Table of mean nearest-neighbour distance, formation energy, maximum atomic spin moment and density of states near the Fermi level for crystals that contain niobium

For 19 crystals that contain niobium, mean nearest-neighbour distance, formation energy, maximum atomic spin moment and density of states near the Fermi level were calculated with rev-vdW-DF2 in VASP 6.6.1 and are given in the table.

```
crystal     structure  mean nearest-neighbour distance (Å)  formation energy (eV/atom)  max. spin moment of an atom (μB)  DOS within 0.2 eV of the Fermi level (states/eV per atom)
NbReTe4          P3m1                                2.759                       -0.05                             0.797                                                        0.7
NbCrTe4          P2/m                                2.722                       -0.26                             2.575                                                        0.5
NbVTe2Se2       P-6m2                                2.654                       -0.58                             0.849                                                        0.8
NbFeTe4          P2/m                                2.649                       -0.19                             0.806                                                        0.5
NbMoTe2SeS       P3m1                                2.602                       -0.60                             0.151                                                        0.6
NbFeTe2S2       P-6m2                                2.559                       -0.33                             1.576                                                        1.1
NbVSe4          P-6m2                                2.553                       -0.79                             0.841                                                        0.7
NbFeTe2Se2       P2/m                                2.542                       -0.36                             1.033                                                        0.7
NbCrSe4          P2/m                                2.519                       -0.64                             2.447                                                        0.5
NbVSe2S2        P-3m1                                2.481                       -0.95                             0.538                                                        0.6
ZrNbVS6          P3m1                                2.472                       -1.25                             1.080                                                        0.4
NbVSe2S2         P3m1                                2.460                       -0.94                             0.733                                                        0.6
NbFeSe4          P2/m                                2.460                       -0.53                             0.843                                                        0.5
NbReS4          P-6m2                                2.435                       -0.83                             0.000                                                        0.8
NbCrSe2S2        P2/m                                2.430                       -0.80                             2.397                                                        0.4
NbFeSe2S2        P2/m                                2.371                       -0.68                             0.771                                                        0.5
NbFeS4           P2/m                                2.329                       -0.81                             0.899                                                        0.5
NbFeSe2O2        P2/m                                2.159                       -1.17                             2.845                                                        0.6
HfNbCr2N2        P4mm                                2.097                       -1.04                             0.001                                                        0.4
```

No clear relation between maximum atomic spin moment and density of states near the Fermi level was found in this table.